Calculated maximum gap near the Fermi level and defect formation energy for point defects in crystals that contain silicon

Below are calculated maximum gap near the Fermi level and defect formation energy for 10 point defects in crystals that contain silicon. Method: PBEsol, program: VASP 6.6.1.

```
crystal	crystal structure	defect	max. gap near the Fermi level (eV)	defect formation energy (eV)
Si2GeSnO8	C2/m	Ge-on-Si antisite, cell of 36 atoms	2.45	2.9
TiSiC2	P3m1	C vacancy (site 3 of 6), cell of 35 atoms	0.82	2.8
HfTiSi2O8	I-4m2	Ti-on-Si antisite (site 1 of 2), cell of 36 atoms	2.61	0.1
SiC	Cm	Si vacancy (site 6 of 6), cell of 23 atoms	0.87	4.3
SiO2	Ima2	Si vacancy, cell of 47 atoms	4.06	7.7
SiSn	zinc blende	Si-on-Sn antisite, cell of 32 atoms	0.38	-0.3
Si6Ge7Sn	R3	Sn-on-Si antisite (site 1 of 2), cell of 28 atoms	0.48	0.2
Si2GeO6	C2	O vacancy (site 3 of 3), cell of 35 atoms	4.28	5.4
Mg2SiSnN4	I-4	Mg-on-Sn antisite, cell of 32 atoms	2.02	2.1
HfSiC2	Cm	Hf-on-Si antisite (site 3 of 4), cell of 32 atoms	0.59	-0.6
```

As a rule, though with exceptions, the maximum gap near the Fermi level is larger where the defect formation energy is higher. This does not hold for the C vacancy in TiSiC2 and the Ti-on-Si antisite in HfTiSi2O8, though: the defect formation energy of the C vacancy in TiSiC2 is higher (2.8 eV compared with 0.1 eV), yet its maximum gap near the Fermi level is smaller than that of the Ti-on-Si antisite in HfTiSi2O8 (0.82 eV compared with 2.61 eV). The largest maximum gap near the Fermi level belongs to the O vacancy in Si2GeO6 (4.28 eV), the smallest to the Si-on-Sn antisite in SiSn (0.38 eV). 4 of the crystals contain oxygen. Their maximum gap near the Fermi level averages 3.35 eV, while the others come to 0.86 eV. For the defect energies, atoms are exchanged with the pure elements, and the defects carry no charge.